For 13 crystals of three elements, the table reports the densities of states near the Fermi level as calculated with MS2 in VASP 6.6.1. The geometries rest on a prior relaxation with LDA, a different method from the one used for the values. The mean atomic mass listed here derives from the formula and needs no calculation.

| crystal | mean atomic mass (u) | DOS within 0.2 eV of the Fermi level (states/eV per atom) |
|---|---|---|
| In2SbP (Cm) | 95.59 | 0.41 |
| TiNbCu4 (F-43m) | 65.83 | 1.65 |
| FeCo2Ni (P4/mmm) | 58.10 | 0.72 |
| Fe3Co3Si2 (R3m) | 50.06 | 0.21 |
| ScTiO3 (R3c) | 28.16 | 0.17 |
| ZrTiSe4 (I-4m2) | 75.83 | 0.17 |
| CuAuSb2 (Cmmm) | 126.01 | 0.39 |
| SrRuO3 (I4/mcm) | 47.34 | 0.27 |
| Pt3SnS4 (Pmmm) | 104.02 | 0.15 |
| Pt3Se4S2 (Cm) | 107.25 | 0.11 |
| TaNbC2 (R-3m) | 74.47 | 0.32 |
| AgAuSb2 (Cmmm) | 137.09 | 0.39 |
| GaInPt4 (P-6m2) | 160.81 | 0.29 |

At 1.65 states/eV per atom, the density of states near the Fermi level of TiNbCu4 is the highest in the table. The lowest density of states near the Fermi level belongs to Pt3Se4S2, with 0.11 states/eV per atom. In these crystals, the density of states near the Fermi level does not follow the mean atomic mass in any clear way.